## Data brief: change in volume per atom, distance to the site's neighbours and substitution energy of tellurium-doped crystals

Each row is one of 15 tellurium-doped crystals. The columns give change in volume per atom, distance to the site's neighbours and substitution energy. Every value was calculated with PBE, using the unnamed plane-wave code.

```
crystal,crystal structure,defect,change in volume (%),mean distance to neighbours (Å),substitution energy (eV)
BaSrCa2N2Cl2,R3m,"Te-doped, cell of 32 atoms",2.4,3.131,3.0
BaIF,P4/nmm,"Te-doped, cell of 24 atoms",0.1,4.047,2.4
Nb2AsP,Imm2,"Te-doped, cell of 36 atoms",1.8,2.704,2.1
MgZn2Cd2S5,R3m,"Te-doped, cell of 40 atoms",2.1,2.658,1.6
GaP,zinc blende,"Te-doped, cell of 54 atoms",2.3,2.673,1.5
Al3AsP2,P3m1,"Te-doped, cell of 24 atoms",1.4,2.698,1.2
Al3As2P,Imm2,"Te-doped, cell of 30 atoms",1.2,2.711,1.2
Zn2SeS,P-4m2,"Te-doped, cell of 32 atoms",2.5,2.617,0.9
YPd3I2N2,Cc,"Te-doped, cell of 32 atoms",-0.3,2.652,0.7
ZnSnP2,P-4m2,"Te-doped, cell of 32 atoms",3.3,2.791,0.7
AlGaCu2Se4,I-4,"Te-doped, cell of 32 atoms",1.5,2.586,0.6
CdSe,wurtzite,"Te-doped, cell of 36 atoms",1.1,2.822,0.4
In2SbAs,P-4m2,"Te-doped, cell of 32 atoms",2.3,2.987,0.0
Ga4In2Sb5P,Pm,"Te-doped, cell of 24 atoms",1.2,2.837,-0.1
TiZn3AgP4,P-43m,"Te-doped, cell of 36 atoms",1.3,2.810,-0.8
```

There is no clear pattern between the substitution energy and the change in volume per atom in this data. At the top of the substitution energy range is Te-doped BaSrCa2N2Cl2, with 3.0 eV. At the bottom is Te-doped TiZn3AgP4, with −0.8 eV. The defects carry no charge. The energies assume atoms are exchanged with the pure elements.